**The change in volume per atom, density of states near the Fermi level and distance to the site's neighbours of point defects in crystals that contain zinc**

The table below holds the change in volume per atom, density of states near the Fermi level and distance to the site's neighbours of 11 point defects in crystals that contain zinc. All values were calculated with PBE in GPAW.

| crystal | crystal structure | defect | change in volume (%) | DOS within 0.4 eV of the Fermi level (states/eV per atom) | mean distance to neighbours (Å) |
|---|---|---|---|---|---|
| BaSrZn2Ge2 | P-6m2 | La-doped, cell of 24 atoms | -2.5 | 0.428 | 3.46 |
| ZrZnP | P-62m | As-doped, cell of 27 atoms | 1.1 | 0.536 | 2.76 |
| ZnCuSe2 | R3m | Ga-doped, cell of 28 atoms | 1.3 | 0.435 | 2.48 |
| ZnCu5Te2S4 | P3m1 | Bi-doped, cell of 36 atoms | -0.4 | 0.401 | 2.72 |
| LiZnSb | P4/nmm | 25% Ge, +0.5% biaxial strain in the (100) plane | -3.3 | 0.207 | 2.82 |
| LiZn | Fd-3m | Cd-doped, cell of 32 atoms | 1.8 | 0.323 | 2.76 |
| ZnAl4Pd | I222 | Ga-doped, −1.2% biaxial strain in the (100) plane, cell of 24 atoms | 0.3 | 0.337 | 2.67 |
| ZnAl2 | P-3m1 | 25% Ga, −3% biaxial strain in the (0001) plane | 2.0 | 0.358 | 2.86 |
| ZrZn4As2P2 | P4/mmm | 25% Ge | -0.7 | 0.217 | 2.62 |
| ZnAl4Cu | I422 | Ag-doped, cell of 24 atoms | 2.4 | 0.272 | 2.71 |
| ZnBe4Cu | F-43m | 25% Pt | 1.4 | 0.137 | 2.58 |

- No evident pattern links the distance to the site's neighbours to the change in volume per atom among these crystals.
- The distance to the site's neighbours hardly separates Bi-doped ZnCu5Te2S4 from Ag-doped ZnAl4Cu, at 2.72 Å and 2.71 Å, while the change in volume per atom does, at -0.4 % and 2.4 %.
- Among the crystals, 3 contain aluminium. Their mean change in volume per atom is 1.6 %, that of the others -0.2 %.